The numbers below are calculated, not measured. They give mean nearest-neighbour distance and formation energy for 10 crystals that contain zinc, from r2SCAN runs in the unnamed plane-wave code.

| crystal | structure | mean nearest-neighbour distance (Å) | formation energy (eV/atom) |
|---|---|---|---|
| ThLa3Zn2 | Fmm2 | 3.06 | -0.16 |
| Ca2Zn5Ni5 | P-3m1 | 2.53 | -0.22 |
| Na4ZnHg3As4 | I-42m | 2.81 | -0.32 |
| ZnHg3Se4 | Cm | 2.56 | -0.38 |
| Ac2ZnPb | Heusler | 3.51 | -0.44 |
| Zn2SeS | C2/m | 2.53 | -0.60 |
| Zn3HgSeS3 | R3m | 2.39 | -0.76 |
| ZnPb2Cl6 | I4/mmm | 2.66 | -1.26 |
| ZnCdSnO4 | Pmc2_1 | 2.06 | -1.58 |
| CaZnO2 | P-4m2 | 2.07 | -2.27 |

If you sort by mean nearest-neighbour distance, the formation energy mostly rises along with it. A larger mean nearest-neighbour distance tends to mean a higher formation energy. Ca2Zn5Ni5 and Ac2ZnPb are a counterexample. With 3.51 Å against 2.53 Å, Ac2ZnPb has the larger mean nearest-neighbour distance. But its formation energy is lower: -0.44 eV/atom, against -0.22 eV/atom for Ca2Zn5Ni5. ZnPb2Cl6 does not follow the tendency either, compared with Zn2SeS. Its mean nearest-neighbour distance is larger, at 2.66 Å against 2.53 Å. Its formation energy is lower, though, at -1.26 eV/atom against -0.60 eV/atom. Of all these crystals, ThLa3Zn2 has the highest formation energy and CaZnO2 the lowest. The values are -0.16 eV/atom and -2.27 eV/atom.